Mean nearest-neighbour distance and net spin moment per atom calculated for films that contain vanadium

The 16 films that contain vanadium in the table below were treated with PBE in VASP 6.6.1, and their calculated mean nearest-neighbour distance and net spin moment per atom are listed.

```
crystal           crystal structure                     film  mean nearest-neighbour distance (Å)  net moment per atom (μB)
VCr2Te4(001)                   C2/m                   12.3 Å                                2.672                     1.284
GdVO4(110)                 I4_1/amd                   10.3 Å                                1.823                     1.167
VMnP(100)                    P4/nmm                    3.5 Å                                2.386                     0.960
V3Mn3Se2O10(100)                  –  10 Å, Se at the surface                                1.942                     0.675
VMnO4(001)                   P2_1/c                    9.8 Å                                1.812                     0.667
Nb3V2(110)                        –   12 Å, V at the surface                                2.642                     0.581
VNi2S2(10-11)                     –    8 Å, V at the surface                                2.241                     0.349
Ta3V2W5(100)                      –    8 Å, V at the surface                                2.676                     0.341
VO2(100)                     rutile                   11.5 Å                                1.859                     0.333
NbVO4(100)                     Imm2                    6.0 Å                                1.850                     0.333
VWO4(100)                      Cmmm                   10.0 Å                                1.905                     0.284
V3GaCo3Si2(110)                   –  12 Å, Ga at the surface                                2.315                     0.187
TiVO4(100)                    I-4m2                    5.7 Å                                1.849                     0.133
VNiSi(110)             half-Heusler                    5.8 Å                                2.317                     0.117
Sr2VO4(001)                  I4/mmm                   19.1 Å                                2.123                     0.117
TiV3Co3Si2(110)                   –  12 Å, Ti at the surface                                2.317                     0.084
```

The largest mean nearest-neighbour distance in the table is that of Ta3V2W5(100) (2.676 Å), and the smallest is that of VMnO4(001) (1.812 Å). For the crystals in the table, the net spin moment per atom and the mean nearest-neighbour distance appear to be unrelated.